# Computed densities of states near the Fermi level of selected crystals of space group Pmmm

The densities of states near the Fermi level of 20 crystals of space group Pmmm were computed with CP2K 2026.2, using PBE, and are shown in the following table. The mean atomic mass column needs no calculation, since it follows from the formula alone.

| crystal | mean atomic mass (u) | DOS within 0.2 eV of the Fermi level (states/eV per atom) |
|---|---|---|
| LiGeB4 | 20.47 | 0.24 |
| CdSiH3F3 | 25.06 | 0.08 |
| CdGeB4 | 38.05 | 0.25 |
| InGeB4 | 38.45 | 0.29 |
| ZnCuSO | 44.25 | 0.46 |
| Sc4AlInFe2 | 54.16 | 0.37 |
| HfTi3Si4 | 54.30 | 0.56 |
| CsLaSi4 | 64.03 | 0.30 |
| HfTaV2Si4 | 71.71 | 0.61 |
| BaMgGa4 | 73.42 | 0.45 |
| Hf2TiNbSi4 | 76.26 | 0.56 |
| HfVGa4 | 84.72 | 0.47 |
| HfNbGa4 | 91.71 | 0.44 |
| HfWSiC | 100.61 | 0.56 |
| FeNiPdPt | 104.01 | 0.77 |
| Lu2CoIrC2 | 104.19 | 0.54 |
| TiTaMo2 | 105.18 | 1.16 |
| HfTaGa4 | 106.39 | 0.41 |
| HfWSiGe | 115.76 | 0.55 |
| HfPdWSi | 124.21 | 0.56 |

There is a tendency for the density of states near the Fermi level to be higher when the mean atomic mass is higher. One exception is HfTaGa4. Its mean atomic mass is higher than that of HfTaV2Si4 (106.39 u against 71.71 u), and still its density of states near the Fermi level, at 0.41 states/eV per atom, is lower than that of HfTaV2Si4, at 0.61 states/eV per atom. Another such case is HfNbGa4 compared with HfTi3Si4. The mean atomic mass of HfNbGa4, 91.71 u, is higher than the 54.30 u found for HfTi3Si4, yet the density of states near the Fermi level of HfNbGa4 (0.44 states/eV per atom) is lower than that of HfTi3Si4 (0.56 states/eV per atom). No crystal in the table exceeds the density of states near the Fermi level of TiTaMo2, which is 1.16 states/eV per atom, and none falls below that of CdSiH3F3, which is 0.08 states/eV per atom. Averaged over the 3 crystals that contain titanium, the density of states near the Fermi level is 0.76 states/eV per atom. The remaining crystals give a mean of 0.43 states/eV per atom.